This table gives surface energy and band gap for 7 films that contain sulfur. They were computed in VASP at the PBE level.

| crystal | crystal structure | film | surface energy (J/m²) | band gap (eV) |
|---|---|---|---|---|
| MoSO(110) | half-Heusler | 7.8 Å | -0.62 | 0.00 |
| CuBiSCl2(100) | Cmcm | 4.0 Å | 0.08 | 1.61 |
| CdPbSeS(11-20) | R3m | 8.5 Å | 0.25 | 1.73 |
| Zn3HgS4(010) | Cm | 9.8 Å | 0.26 | 1.75 |
| PdSbS(001) | P2_13 | 6.3 Å | 0.45 | 0.00 |
| SrS(110) | rock salt | 10.7 Å | 0.83 | 1.95 |
| La2S2O(010) | Pnma | 8.2 Å | 0.83 | 2.30 |

Across the table, the surface energy tends to be higher in crystals whose band gap is larger. CdPbSeS(11-20) departs from this pattern relative to PdSbS(001). Its band gap is larger, 1.73 eV against 0.00 eV, while its surface energy is lower, 0.25 J/m² against 0.45 J/m².